**Crystals of four elements: maximum atomic spin moment, degree of spin polarisation near the Fermi level and density of states near the Fermi level**

We calculated the maximum atomic spin moment, degree of spin polarisation near the Fermi level and density of states near the Fermi level of 7 crystals of four elements with r2SCAN. The runs were done in the unnamed plane-wave code. The table shows the results. Relaxation of the structures was done earlier, with PBEsol.

```
crystal              max. spin moment of an atom (μB)  degree of spin polarisation (%)  DOS within 0.2 eV of the Fermi level (states/eV per atom)
Co2Pt2SiGe (P-6m2)                                1.6                               20                                                      0.321
MgMnMo2N4 (P-3m1)                                 2.7                               22                                                      0.248
In2Co3Pd3Sn2 (Pmm2)                               1.7                               30                                                      0.558
LaYCo2O6 (P-3m1)                                  1.8                               33                                                      0.173
Nd2AlFeO6 (Fm-3m)                                 3.1                               43                                                      1.718
Ti3CrCN3 (Cm)                                     2.0                               47                                                      0.263
Y2MnCrO6 (P-6m2)                                  3.2                              100                                                      0.130
```

The maximum atomic spin moment and the degree of spin polarisation near the Fermi level tend to rise together. A larger maximum atomic spin moment mostly goes with a higher degree of spin polarisation near the Fermi level. One exception is MgMnMo2N4. It has a larger maximum atomic spin moment than LaYCo2O6 (2.7 μB against 1.8 μB), but a lower degree of spin polarisation near the Fermi level (22 % against 33 %). The maximum atomic spin moment ranges from 1.6 μB for Co2Pt2SiGe to 3.2 μB for Y2MnCrO6.